The table below collects the calculated ionisation energy, electron affinity and band gap of 8 films with (110) faces, obtained with RPBE in VASP 6.6.1. Before these calculations, the structures were relaxed with another method, PBEsol.

```
crystal       crystal structure    film  ionisation energy (eV)  electron affinity (eV)  band gap (eV)
AlSb(110)           zinc blende   8.7 Å                     4.8                    4.06          0.723
InAs(110)           zinc blende   6.4 Å                     4.8                    4.34          0.443
PbCl2(110)             fluorite  12.2 Å                     6.4                    2.98          3.429
AlAs(110)           zinc blende  14.1 Å                     5.3                    4.40          0.858
LiAgCl2(110)             P4/mmm   5.3 Å                     5.3                    3.39          1.877
TiSnS4(110)                Imma   5.0 Å                     5.9                    5.10          0.813
SnO2(110)                rutile   6.8 Å                     7.6                    6.30          1.278
HfNiSi(110)        half-Heusler   4.0 Å                     3.7                    3.50          0.227
```

Broadly, the band gap and the ionisation energy move in the same direction: the larger the one, the higher the other, with some exceptions. For LiAgCl2(110), the band gap of 1.877 eV exceeds the 0.813 eV of TiSnS4(110), yet its ionisation energy is lower, 5.3 eV against 5.9 eV, contrary to the trend. At the top of the range in ionisation energy stands SnO2(110) with 7.6 eV, while HfNiSi(110), with 3.7 eV, sits at the bottom.